### Calculated density of states near the Fermi level, outward shift of the neighbours, maximum shift of a host atom and defect formation energy for selenium vacancies

The table below lists the density of states near the Fermi level, outward shift of the neighbours, maximum shift of a host atom and defect formation energy of 8 selenium vacancies, calculated with PBE+D3(BJ) in VASP 6.6.1.

| crystal | crystal structure | defect | DOS within 0.4 eV of the Fermi level (states/eV per atom) | mean outward shift of neighbours (Å) | max. shift of a host atom (Å) | defect formation energy (eV) |
|---|---|---|---|---|---|---|
| TaSeS | P3m1 | Se vacancy (site 4 of 4), cell of 35 atoms | 0.58 | 0.204 | 0.6 | 2.498 |
| HfTi4Se10 | P-3m1 | Se vacancy (site 4 of 5), cell of 44 atoms | 0.38 | 0.294 | 0.3 | 2.403 |
| Hf2TiTa2Se10 | P3m1 | Se vacancy (site 4 of 10), cell of 44 atoms | 0.43 | 0.170 | 0.2 | 3.436 |
| Pt4Te2Se3S3 | Pm | Se vacancy (site 3 of 3), cell of 23 atoms | 0.28 | 0.003 | 0.1 | 1.641 |
| NbW3Se4S4 | P3m1 | Se vacancy (site 3 of 4), cell of 35 atoms | 0.22 | -0.046 | 0.1 | 3.167 |
| Hf2TeSe2S | P3m1 | Se vacancy (site 2 of 2), cell of 23 atoms | 0.34 | -0.001 | 0.0 | 3.955 |
| HfTeSe | P3m1 | Se vacancy (site 3 of 3), cell of 35 atoms | 0.35 | 0.039 | 0.0 | 4.141 |
| Hf2TeSe3 | P3m1 | Se vacancy (site 2 of 3), cell of 23 atoms | 0.33 | 0.017 | 0.0 | 3.976 |

On the whole, the maximum shift of a host atom tended to be smaller where the defect formation energy was higher. An exception to this was found in the Se vacancy in TaSeS compared with the Se vacancy in Pt4Te2Se3S3: 2.498 eV against 1.641 eV for the defect formation energy, which is higher for the Se vacancy in TaSeS, but 0.6 Å against 0.1 Å for the maximum shift of a host atom, which is larger for the Se vacancy in TaSeS. Taking only the 5 crystals that contain hafnium gave a mean defect formation energy of 3.582 eV. The other crystals averaged 2.435 eV. Of the crystals in the table, the Se vacancy in HfTeSe had the highest defect formation energy (4.141 eV) and the Se vacancy in Pt4Te2Se3S3 the lowest defect formation energy (1.641 eV). The energies listed are for neutral defects, taking the pure elements as the source and sink of atoms.